# Crystals that contain gallium: band gaps

We ran r2SCAN calculations in GPAW for 7 crystals that contain gallium and report their band gaps in the following table. Before these calculations, the structures had been relaxed with PBEsol. The mean atomic mass is listed for reference and follows from the formula, not from any calculation.

```
crystal            band gap (eV)  mean atomic mass (u)
LuGaAsP (Pmm2)             0.476                 87.65
GaNi (CsCl type)           0.000                 64.21
GaIn3N4 (Pm)               0.363                 58.78
TiGaNi2 (Heusler)          0.000                 58.74
Al4GaAs5 (I-4)             1.813                 55.23
ScAlGa2In2N6 (Cm)          1.775                 43.76
Al2GaAsN2 (I-4m2)          0.000                 37.77
```

For the 3 entries that contain aluminium, the band gap averages 1.196 eV. The remaining entries average 0.210 eV. In this table, the band gap and the mean atomic mass show no clear relation.